### A look at surface energy and mean nearest-neighbour distance in films with (0001) faces

Calculations with PBE in GPAW give the surface energy and mean nearest-neighbour distance of 9 films with (0001) faces, collected in the table below.

```
crystal	crystal structure	film	surface energy (J/m²)	mean nearest-neighbour distance (Å)
NbCo3(0001)	P6_3/mmc	6.2 Å	2.66	2.4954
TaSi2(0001)	P6_422	6.6 Å	2.33	2.6136
FeCo2(0001)	P-3m1	12.3 Å	2.24	2.4989
SiO2(0001)	P3_121	5.5 Å	2.16	1.5910
Al2Cu(0001)	CdI2 type	12.4 Å	1.13	2.6233
Al(0001)	P6_3/mmc	16.5 Å	0.82	2.8423
Ag(0001)	hcp	14.4 Å	0.74	2.9234
Te(0001)	P3_121	17.9 Å	0.41	2.8533
K3P(0001)	P6_3/mmc	5.1 Å	0.21	3.4167
```

Where the surface energy is higher, the mean nearest-neighbour distance is mostly smaller. TaSi2(0001) and SiO2(0001) go against this tendency. TaSi2(0001) has the higher surface energy (2.33 J/m² against 2.16 J/m²), yet its mean nearest-neighbour distance is larger than that of SiO2(0001): 2.6136 Å compared with 1.5910 Å.